The band gap, density of states near the Fermi level and mean nearest-neighbour distance of 17 crystals of three elements are given below. These values come from calculations with TPSS in VASP. The mean atomic masses require no calculation. They are taken from the formulas.

```
crystal                band gap (eV)  DOS within 0.2 eV of the Fermi level (states/eV per atom)  mean nearest-neighbour distance (Å)  mean atomic mass (u)
BaCdPt (P-6m2)                  0.00                                                      0.356                               2.9982                 148.3
GePb5C4 (Imm2)                  0.00                                                      0.114                               2.3853                 115.7
In2AgSn2 (Fmm2)                 0.00                                                      0.468                               3.0300                 115.0
ZrRuSb (half-Heusler)           0.00                                                      1.377                               2.7327                 104.7
Al4CuPt3 (R3)                   0.00                                                      0.236                               2.5656                  94.6
SiGeSn2 (R3m)                   0.00                                                      0.176                               2.6094                  84.5
CaRu2As2 (I4/mmm)               0.00                                                      0.306                               2.5914                  78.4
NiCu2Sn (Heusler)               0.00                                                      0.421                               2.5973                  76.1
Mg2AsTe2 (P6_3/mmc)             0.00                                                      0.728                               2.8544                  75.7
In4AsN3 (Pmm2)                  0.00                                                      0.110                               2.2501                  72.0
NiPdP (P-62m)                   0.00                                                      0.622                               2.3408                  65.4
CaFe2As2 (I4/mmm)               0.00                                                      0.487                               2.4640                  60.3
TiWSi4 (Amm2)                   0.00                                                      0.520                               2.5594                  57.3
Nb2SiN (P4/mmm)                 0.00                                                      0.614                               2.4007                  57.0
AlGaNi2 (Heusler)               0.00                                                      0.420                               2.4894                  53.5
ZrTiN2 (P-6m2)                  0.00                                                      0.289                               2.1967                  41.8
TiAlN2 (P4/nmm)                 0.00                                                      0.196                               2.0322                  25.7
```

The mean atomic mass and the mean nearest-neighbour distance go roughly hand in hand here. A higher mean atomic mass generally comes with a larger mean nearest-neighbour distance. An example against the trend is GePb5C4 compared with Mg2AsTe2. With 115.7 u against 75.7 u, GePb5C4 has the higher mean atomic mass. Its mean nearest-neighbour distance, however, is smaller: 2.3853 Å against 2.8544 Å.

The mean nearest-neighbour distance ranges from 2.0322 Å for TiAlN2 to 3.0300 Å for In2AgSn2. So In2AgSn2 has the largest value, and TiAlN2 has the smallest. Compare GePb5C4 and In2AgSn2. Their mean atomic masses are nearly equal, 115.7 u and 115.0 u. Their mean nearest-neighbour distances differ clearly, 2.3853 Å against 3.0300 Å.